The surface energy, electron affinity and ionisation energy of films that contain aluminium

In the table that follows, 10 films that contain aluminium are listed together with their surface energy, electron affinity and ionisation energy, as calculated with PBEsol in Quantum ESPRESSO.

| crystal | crystal structure | film | surface energy (J/m²) | electron affinity (eV) | ionisation energy (eV) |
|---|---|---|---|---|---|
| AlWN2(11-20) | P3m1 | 5.9 Å | 1.524 | 3.6 | 3.899 |
| Sc3Al2N5(100) | C2/m | 17.6 Å | 3.099 | 3.2 | 4.069 |
| AlBBiAs(11-20) | R3m | 3.9 Å | 0.641 | 3.9 | 4.995 |
| Al2GaInSb2P2(010) | Cm | 6.2 Å | 0.540 | 4.5 | 5.028 |
| AlBN2(010) | Cm | 5.3 Å | 1.980 | 3.2 | 5.121 |
| Al2SbP(11-20) | P3m1 | 8.2 Å | 0.548 | 3.9 | 5.142 |
| AlGa2Sb2P(11-20) | P3m1 | 4.2 Å | 0.471 | 3.8 | 5.213 |
| Al5As4P(11-20) | R3m | 4.0 Å | 0.688 | 3.8 | 5.722 |
| AlInO3(11-20) | R3m | 9.7 Å | 1.397 | 4.4 | 5.737 |
| Al2B3N5(100) | C2 | 6.3 Å | 2.372 | 2.5 | 5.768 |

In general, a larger electron affinity is accompanied by a lower surface energy, although the relation is not strict. The tendency does not hold for AlInO3(11-20) and AlGa2Sb2P(11-20). Here AlInO3(11-20) has the larger electron affinity (4.4 eV, against 3.8 eV for AlGa2Sb2P(11-20)), but its surface energy, 1.397 J/m², is higher than the 0.471 J/m² found for AlGa2Sb2P(11-20).

The 4 crystals that contain nitrogen have a mean electron affinity of 3.1 eV, while the mean for the remaining crystals is 4.0 eV. At one end of the range lies Al2GaInSb2P2(010), with an electron affinity of 4.5 eV, and at the other end lies Al2B3N5(100), with an electron affinity of 2.5 eV.